## Crystals of space group P4/mmm: basal-plane product of resistivity and mean free path and Debye temperature

Listed are 9 crystals of space group P4/mmm with their basal-plane product of resistivity and mean free path and Debye temperature, as calculated with PBEsol in the unnamed plane-wave code.

\begin{tabular}{lrr}
\hline
crystal & basal-plane product of resistivity and mean free path (×10⁻¹⁶ Ω m²) & elastic Debye temperature (K) \\
\hline
CoAuSn4 & 15.270 & 196 \\
InNiAu2 & 8.825 & 204 \\
CuAg2Rh & 6.483 & 297 \\
HfRu2Ge & 20.804 & 336 \\
Ti2AlRu & 9.719 & 399 \\
Ti2AlMo & 10.470 & 435 \\
NbRhIr2 & 10.481 & 473 \\
TiNbC2 & 9.689 & 876 \\
ScTiN2 & 9.883 & 943 \\
\hline
\end{tabular}

Of the crystals listed, HfRu2Ge has the largest basal-plane product of resistivity and mean free path (20.804 ×10⁻¹⁶ Ω m²) and CuAg2Rh the smallest basal-plane product of resistivity and mean free path (6.483 ×10⁻¹⁶ Ω m²). In this set, the basal-plane product of resistivity and mean free path does not follow the Debye temperature in any clear way.